Volume per atom and density for a set of crystals that contain boron

The table below lists the volume per atom and density of 10 crystals that contain boron, as calculated with PBE in VASP. Unlike the other columns, the mean atomic mass is obtained from the formula alone and was not calculated. The volumes from PBE are, as a rule, slightly larger than the measured values, which makes the densities slightly too low.

```
crystal  structure  volume per atom (Å³)  mean atomic mass (u)  density (g/cm³)
HfB5        P6/mmm                   8.0                    39              8.1
Nb3CdB        Pmmm                  18.0                    80              7.4
Al3WB2      P4/mmm                  14.3                    48              5.5
Zr2B3         R-3c                  14.7                    43              4.9
ZrB6         Pm-3m                   9.5                    22              3.9
Al5BAs6       P31m                  21.7                    50              3.8
NaB3Te       Pm-3m                  20.1                    37              3.0
Si7B            P4                  15.0                    26              2.9
YB7          Pm-3m                  12.4                    21              2.8
B3N          Fd-3m                   9.2                    12              2.1
```

The highest density in the table is found for HfB5, at 8.1 g/cm³, and the lowest density for B3N, at 2.1 g/cm³. On the whole, a higher density is accompanied by a higher mean atomic mass, though some exceptions occur. The trend does not hold for HfB5 and Al5BAs6: although HfB5 has the higher density of the two (8.1 g/cm³ against 3.8 g/cm³), its mean atomic mass of 39 u is lower than the 50 u of Al5BAs6. The atoms of Al5BAs6 are heavier than those of HfB5, yet Al5BAs6 has the lower density. The reason is that they take up more room (21.7 Å³ against 8.0 Å³), and density is the mean atomic mass divided by the volume per atom. Likewise, the tendency is not followed by ZrB6 and NaB3Te. For ZrB6, a density of 3.9 g/cm³ is found, against 3.0 g/cm³ for NaB3Te, while the mean atomic mass of ZrB6 (22 u) is lower than that of NaB3Te (37 u). It may be asked why NaB3Te is less dense than ZrB6 despite its heavier atoms. The answer lies in the volume per atom, which is 20.1 Å³ for NaB3Te and 9.5 Å³ for ZrB6. Density being mass per volume, the larger volume decides the comparison.